## Formation energy, mean nearest-neighbour distance and band gap of crystals of space group P3m1

For 8 crystals of space group P3m1, PBE+D3(BJ) calculations in SIESTA yield the formation energy, mean nearest-neighbour distance and band gap shown in the table. Unlike the other columns, the mean atomic mass follows from the formula rather than from the calculations.

| crystal | mean atomic mass (u) | formation energy (eV/atom) | mean nearest-neighbour distance (Å) | band gap (eV) |
|---|---|---|---|---|
| GeSiC2 | 31 | 0.10 | 1.921 | 1.628 |
| CdHgS2 | 94 | −0.50 | 2.559 | 0.450 |
| In2SeS | 85 | −0.57 | 2.620 | 0.439 |
| Ga2In2TeSe3 | 92 | −0.43 | 2.621 | 0.000 |
| In2CS | 68 | 0.20 | 2.295 | 0.000 |
| GaInSb2 | 107 | −0.05 | 2.722 | 0.000 |
| Cd2TeS | 96 | −0.45 | 2.623 | 0.000 |
| Al2PN | 25 | −0.75 | 2.030 | 0.000 |

The mean nearest-neighbour distance ranges from 1.921 Å for GeSiC2 up to 2.722 Å for GaInSb2. In general, where the mean nearest-neighbour distance is larger, the mean atomic mass is higher too. In2SeS and CdHgS2 go the other way. In2SeS has the larger mean nearest-neighbour distance, 2.620 Å against 2.559 Å, and still its mean atomic mass is lower, 85 u against 94 u.